So we have 12 crystals of three elements. For each, the table shows the transverse speed of sound and density of states near the Fermi level, calculated with PBEsol. The code was VASP.

```
crystal      structure  transverse speed of sound (km/s)  DOS within 0.2 eV of the Fermi level (states/eV per atom)
Fe3RhN           Pm-3m                              3.39                                                       1.10
Al3Ni2Ru          Cmmm                              3.40                                                       0.46
LaNi2P2         I4/mmm                              3.47                                                       0.36
LiCo2Ge        Heusler                              3.68                                                       0.62
ZrZnCu2        Heusler                              2.38                                                       0.34
CaCdO2          P4/mmm                              3.39                                                       0.10
Ta2Al3Ni          R-3m                              3.63                                                       0.53
AlWB              Cmcm                              3.80                                                       0.20
TiTaGe2           Amm2                              2.24                                                       0.48
HfVMn2         Heusler                              2.67                                                       0.74
Pt2SiGe           P4mm                              2.27                                                       0.16
YZnPb     half-Heusler                              1.41                                                       0.61
```

In this set of crystals, the density of states near the Fermi level and the transverse speed of sound don't show a clear connection. Which crystal has the highest density of states near the Fermi level? That's Fe3RhN, at 1.10 states/eV per atom. The lowest belongs to CaCdO2, at 0.10 states/eV per atom.